Computed ionisation energy and band gap for sheets that contain bismuth

The table lists the ionisation energy and band gap of 6 sheets that contain bismuth, calculated with PBE in Quantum ESPRESSO. Before these calculations, we relax all crystal structures with PBE+D3(BJ).

<table>
<tr><th>crystal</th><th>form</th><th>ionisation energy (eV)</th><th>band gap (eV)</th></tr>
<tr><td>Bi2TeSe2</td><td>single layer</td><td>5.901</td><td>1.18</td></tr>
<tr><td>BiSbTeSe2</td><td>3 layers</td><td>5.222</td><td>0.49</td></tr>
<tr><td>Bi2Te3</td><td>single layer</td><td>5.365</td><td>1.06</td></tr>
<tr><td>BiSbTe3</td><td>single layer</td><td>5.113</td><td>0.87</td></tr>
<tr><td>MnBi2Te2Se2</td><td>2 layers</td><td>5.022</td><td>0.47</td></tr>
<tr><td>Bi2Se3</td><td>2 layers</td><td>5.578</td><td>0.50</td></tr>
</table>

The table shows a tendency for the band gap to increase along with the ionisation energy. The tendency does not hold between BiSbTeSe2 and BiSbTe3: the ionisation energy is 5.222 eV for BiSbTeSe2 and 5.113 eV for BiSbTe3, but the band gap is 0.49 eV for BiSbTeSe2 and 0.87 eV for BiSbTe3, so BiSbTeSe2 has the smaller band gap. The ionisation energy ranges from 5.022 eV for MnBi2Te2Se2 to 5.901 eV for Bi2TeSe2.